What you see in the table are the band gaps of 7 crystals that contain aluminium, calculated with SCAN using VASP 6.6.1. We took the structures as relaxed with PBEsol and did not relax them again. The column with the mean atomic mass needs no calculation at all. You can read it off the formula.

```
crystal    structure  band gap (eV)  mean atomic mass (u)
Ga3AlN4         P3m1          2.700                 36.52
AlCo       CsCl type          0.000                 42.96
AlGa2SbN4      P-42m          0.000                 43.03
Y3AlN4          Cmmm          0.820                 43.72
TaAlN2O         Fmmm          0.000                 50.39
Al6SbAs5        P31m          1.780                 54.86
AlIn2Sb3       I-4m2          0.338                103.65
```

The band gap and the mean atomic mass seem unrelated for these crystals, at least in any way the table makes clear.